## Results for point defects in crystals that contain cobalt: distance to the site's neighbours, maximum atomic spin moment and density of states near the Fermi level

The table below lists the distance to the site's neighbours, maximum atomic spin moment and density of states near the Fermi level of 8 point defects in crystals that contain cobalt, all of which I calculated with r2SCAN in the unnamed code.

```
crystal,crystal structure,defect,mean distance to neighbours (Å),max. spin moment of an atom (μB),DOS within 0.4 eV of the Fermi level (states/eV per atom)
MnGaCo2,Heusler,"Ni-doped, cell of 32 atoms",2.4780,3.09,0.710
MnCo2Sn,Heusler,25% Ga,2.4840,3.56,0.646
FeCo,CsCl type,3.7% Sc,2.5528,3.09,0.417
MnCo2Ge,Heusler,"Ni-doped, cell of 32 atoms",2.4889,3.32,0.337
CoS,NiAs type,"Bi-doped, cell of 36 atoms",2.7216,2.07,0.592
CoPt,P4/mmm,"Ru-doped, cell of 32 atoms",2.6875,2.20,0.835
Al2CoAg,P4/mmm,"Pb-doped, cell of 32 atoms",2.6564,0.82,0.241
Co,fcc,"Fe-doped, cell of 27 atoms",2.5029,2.94,0.722
```

Crystals with a larger maximum atomic spin moment mostly have a smaller distance to the site's neighbours, though this is a tendency and not a strict rule. An example that breaks the pattern is Ni-doped MnCo2Ge compared with Ni-doped MnGaCo2. Its maximum atomic spin moment (3.32 μB) is larger than that of Ni-doped MnGaCo2 (3.09 μB), and still its distance to the site's neighbours (2.4889 Å) is larger than the 2.4780 Å of Ni-doped MnGaCo2. Averaged over the 3 crystals that contain manganese, the maximum atomic spin moment is 3.32 μB. For the remaining crystals the average is 2.22 μB. The maximum atomic spin moment ranges from 0.82 μB for Pb-doped Al2CoAg to 3.56 μB for MnCo2Sn with 25% Ga.